## Computed formation energy and minimum direct gap of crystals of space group R3m

Each row holds one of 11 crystals of space group R3m. The columns give formation energy and minimum direct gap. The values come from calculations with PBE in Quantum ESPRESSO.

| crystal | formation energy (eV/atom) | minimum direct gap (eV) |
|---|---|---|
| Cd7Se2S5 | -0.630 | 0.542 |
| Pb2SeS | -0.383 | 1.222 |
| Zn6HgTe7 | -0.403 | 0.370 |
| Mg6CdTe5Se2 | -0.901 | 1.310 |
| Al5Sb2As3 | -0.327 | 0.473 |
| ScTaPd2Pb2 | -0.280 | 0.996 |
| Al2Ga3P5 | -0.511 | 1.735 |
| GaAlN2 | -0.904 | 2.539 |
| SnPbTeS | -0.397 | 0.277 |
| TiGe2SnO6 | -1.718 | 1.883 |
| Mg3Zn4Se5S2 | -0.962 | 1.448 |

The formation energy is highest for ScTaPd2Pb2 (-0.280 eV/atom). It is lowest for TiGe2SnO6 (-1.718 eV/atom). The table shows a tendency. As the minimum direct gap grows, the formation energy mostly falls.

One exception is ScTaPd2Pb2. Its minimum direct gap of 0.996 eV exceeds the 0.370 eV of Zn6HgTe7. Its formation energy, -0.280 eV/atom, is nevertheless higher than the -0.403 eV/atom of Zn6HgTe7. In the table, 3 crystals contain lead. Their mean formation energy is -0.353 eV/atom, against -0.794 eV/atom for the rest.

These results say nothing about whether each crystal can be synthesized. Some of the crystals exist only on paper.